### Estimated Vickers hardness, minimum direct gap and Poisson's ratio across crystals that contain gallium

Table entries give the estimated Vickers hardness, minimum direct gap and Poisson's ratio for 9 crystals that contain gallium. These values come from r2SCAN calculations carried out in the unnamed plane-wave code.

| crystal | estimated Vickers hardness (GPa) | minimum direct gap (eV) | Poisson's ratio |
|---|---|---|---|
| GaIn5As6 (P31m) | 5 | 0.2 | 0.281 |
| GaIn3SbP3 (R3m) | 5 | 0.4 | 0.276 |
| AlGa2In3As6 (P3m1) | 5 | 0.4 | 0.270 |
| AlGa2In3P6 (P31m) | 6 | 1.4 | 0.268 |
| AlGaInAs3 (Cm) | 6 | 1.0 | 0.257 |
| Ga6PN5 (P31m) | 15 | 1.8 | 0.256 |
| Al5GaAs6 (P31m) | 7 | 2.0 | 0.255 |
| AlGa2Sb3 (C222_1) | 5 | 0.9 | 0.241 |
| Al2Ga4As3P3 (P1) | 8 | 1.8 | 0.240 |

Where the minimum direct gap is larger, the Poisson's ratio is mostly lower. The tendency does not hold for AlGa2In3P6 and AlGa2Sb3. Of the two, AlGa2In3P6 has the larger minimum direct gap, at 1.4 eV compared with 0.9 eV. Its Poisson's ratio, however, is higher: 0.268 compared with 0.241. The 5 crystals that contain indium have a mean Poisson's ratio of 0.270. For the others, the mean is 0.248.